Volume per atom and band gap of crystals of space group P-1

This table gathers calculated values of volume per atom and band gap for 9 crystals of space group P-1. The calculations used PBEsol and were run in VASP.

```
crystal     volume per atom (Å³)  band gap (eV)
WMo3                      15.449           0.00
TaVSe5                    21.108           0.00
FeCuPt2F12                12.755           0.00
Li2TiZnH8                  8.180           1.17
AlAgPt2F12                13.269           1.41
Li4SnO4                   10.378           2.57
Li4GeO4                    9.810           3.97
Li4SiO4                    9.154           4.83
Al2SiO5                    9.250           5.53
```

At the two ends of the volume per atom range sit TaVSe5, with 21.108 Å³, and Li2TiZnH8, with 8.180 Å³. As a general tendency, the volume per atom is smaller in crystals whose band gap is larger. Li4GeO4 and Li2TiZnH8 go against this trend: Li4GeO4 has the larger band gap of the two (3.97 eV against 1.17 eV), yet its volume per atom is larger (9.810 Å³ against 8.180 Å³). Down a single group of the periodic table, the volume per atom climbs step by step: Li4SiO4 9.154 Å³, Li4GeO4 9.810 Å³, Li4SnO4 10.378 Å³. The mean volume per atom comes to 9.380 Å³ across the 4 crystals that contain lithium, and to 14.366 Å³ across the others.